For 10 crystals that contain copper I calculated the formation energy and maximum atomic spin moment with PBE, using VASP, and the following table sets out the results.

```
crystal	structure	formation energy (eV/atom)	max. spin moment of an atom (μB)
NdCuO2	I4_1/amd	-2.015	2.7
Co3Ni2CuRh2	Fmm2	0.079	1.8
Co3NiCu2	Cm	0.069	1.7
Co3Ni2Cu3	P-6m2	0.343	1.8
Mn2CuIr	Pmmm	-0.115	3.1
Ni7Cu6Ge2	Fd-3m	-0.039	0.0
In9Ni2Cu9	P2/m	-0.040	0.0
In4Ni3Cu5	P6_3/mmc	-0.017	0.0
CoNi4Cu	Cm	0.042	1.8
Ti2GaCuO6	P4/mmm	-1.733	0.1
```

Knowing the formation energy of a crystal in this table tells us little about its maximum atomic spin moment.